### Computed density and formation energy for a set of crystals that contain sulfur

The following table gives 12 crystals that contain sulfur together with their density and formation energy, as obtained from PBEsol calculations run in GPAW. The mean atomic mass was not obtained from the calculations but simply worked out from each formula.

```
crystal      structure  density (g/cm³)  formation energy (eV/atom)  mean atomic mass (u)
SnPbSeS            R3m             7.02                       −0.49                 109.2
Zn3Hg3Se5S        P3m1             6.77                       −0.42                 102.1
CuS          rock salt             5.69                       −0.16                  47.8
LaGa2BiS6       P4/mmm             5.48                       −0.61                  68.0
Zn3HgS4           P3m1             5.27                       −0.65                  65.6
Zn2Cd4Se3S3       P3m1             5.18                       −0.61                  76.1
CuSiAsS            R3m             4.37                       −0.30                  49.7
YScV2Si4S4        I4mm             4.22                       −0.94                  39.7
Ga2CdS4           Ama2             4.01                       −0.66                  54.3
CaGa2S4           Cccm             3.39                       −1.15                  44.0
LiVGaS4           Imma             3.38                       −0.85                  36.5
NaLi3Ga4S8         P-4             2.86                       −1.00                  36.2
```

Crystals with a higher density tend to have a higher mean atomic mass as well, although the trend is not strict. CuS and Zn2Cd4Se3S3 are an example that does not fit. Although the density of CuS is higher (5.69 g/cm³, versus 5.18 g/cm³ for Zn2Cd4Se3S3), its mean atomic mass is lower (47.8 u, versus 76.1 u). The lower density of Zn2Cd4Se3S3 compared with CuS comes from the larger space its atoms occupy, 24.38 Å³ per atom against 13.95 Å³. This is enough to overcome the heavier atoms of Zn2Cd4Se3S3, because density is simply mass per atom divided by volume per atom. If we separate out the 3 crystals that contain selenium, their density averages 6.32 g/cm³, against 4.30 g/cm³ for the others. The density is highest for SnPbSeS (7.02 g/cm³) and lowest for NaLi3Ga4S8 (2.86 g/cm³).